GPAW calculations with WC gave the minimum direct gaps of the 9 crystals that contain oxygen in the table. All crystal structures had been relaxed with rev-vdW-DF2 before these calculations. The mean atomic mass is not a calculated result but follows from the formula.

| crystal | structure | mean atomic mass (u) | minimum direct gap (eV) |
|---|---|---|---|
| MgGeO2 | P4/nmm | 32.23 | 0.9 |
| MoSiAs2O8 | Pm | 33.49 | 1.5 |
| CdPbO2 | P4/nmm | 87.90 | 1.6 |
| ZnPbO2 | P4/nmm | 76.14 | 1.8 |
| GeSnO2 | P4/nmm | 55.83 | 1.9 |
| SiAs2TeO8 | Pm | 36.13 | 1.9 |
| WSiAs2O8 | Pm | 40.81 | 2.0 |
| CdMoTeO6 | P-42_1m | 47.99 | 3.0 |
| As3H5O10 | P-1 | 21.66 | 3.2 |

Of all entries, As3H5O10 reaches the largest minimum direct gap, 3.2 eV, while MgGeO2 has the smallest minimum direct gap, 0.9 eV. Here the mean atomic mass gives no clear indication of the minimum direct gap.